All the values in the table below come from calculations, not measurements: LDA in SIESTA was used to work out the formation energy and maximum atomic spin moment of 8 crystals that contain nickel.

```
crystal            formation energy (eV/atom)  max. spin moment of an atom (μB)
FeCoNi (Imm2)                          0.0197                              2.31
Fe3Co2Ni2W (Cmm2)                     -0.0214                              2.04
CoNiPt2 (Cmmm)                        -0.0481                              1.64
FeCoNiW (Cmme)                        -0.0942                              1.49
Ni2Pt (Cmmm)                          -0.0556                              0.65
TiInNi (Amm2)                         -0.1332                              0.57
TiNiSn (Amm2)                         -0.1794                              0.33
NiO2 (rutile)                         -1.0046                              0.23
```

There is a tendency here: the larger the maximum atomic spin moment, the higher the formation energy. It does not hold for every pair. Compared with Ni2Pt, FeCoNiW has the larger maximum atomic spin moment (1.49 μB against 0.65 μB), yet its formation energy of -0.0942 eV/atom is lower than the -0.0556 eV/atom of Ni2Pt.